The table lists 6 crystals of space group Cmcm with their band gaps, calculated with MS1 in VASP. Relaxation of the structures had been done with PBEsol in advance. Values of mean atomic mass follow directly from the chemical formula.

```
crystal,mean atomic mass (u),band gap (eV)
LaCN2F,39.59,3.08
BiCN2F,53.60,1.61
GdCN2F,43.25,2.79
NdCN2F,40.65,1.99
InSb,118.29,0.00
ScCN2F,20.80,2.37
```

The band gap of LaCN2F, 3.08 eV, is the largest band gap in the table. At the other end stands InSb with 0.00 eV. Crystals with a larger band gap mostly have a lower mean atomic mass. An exception is LaCN2F: its band gap is larger than that of ScCN2F (3.08 eV against 2.37 eV), yet its mean atomic mass is higher (39.59 u against 20.80 u).